## Properties of crystals that contain tellurium: elastic constants C11

The following entries cover 9 crystals that contain tellurium. Their elastic constants C11 are calculated values, obtained with SevenNet-l3i5 in SevenNet. Mean atomic masses are derived from the formulae, not from the calculations.

\begin{tabular}{lrr}
\hline
crystal & C11 (GPa) & mean atomic mass (u) \\
\hline
CdGe2Te3 (P-3m1) & 74.3 & 107 \\
Cu2Te (antifluorite) & 69.0 & 85 \\
Zn2Cd2Te3Se (R3m) & 65.7 & 102 \\
Te5S3 (Pm-3m) & 65.5 & 92 \\
Zn5SnTe6 (P3m1) & 59.4 & 101 \\
ZnPbTe2 (R-3m) & 44.4 & 132 \\
ZnPbTe2 (P3m1) & 42.1 & 132 \\
CdPbTe2 (P3m1) & 35.3 & 144 \\
Li3SbTe3S (R3m) & 16.8 & 70 \\
\hline
\end{tabular}

The values give no sign of a systematic link between the elastic constant C11 and the mean atomic mass. Averaged over the 3 crystals that contain lead, the elastic constant C11 is 40.6 GPa. The remaining crystals average 58.5 GPa. In this table the highest elastic constant C11 belongs to CdGe2Te3 (74.3 GPa) and the lowest to Li3SbTe3S (16.8 GPa).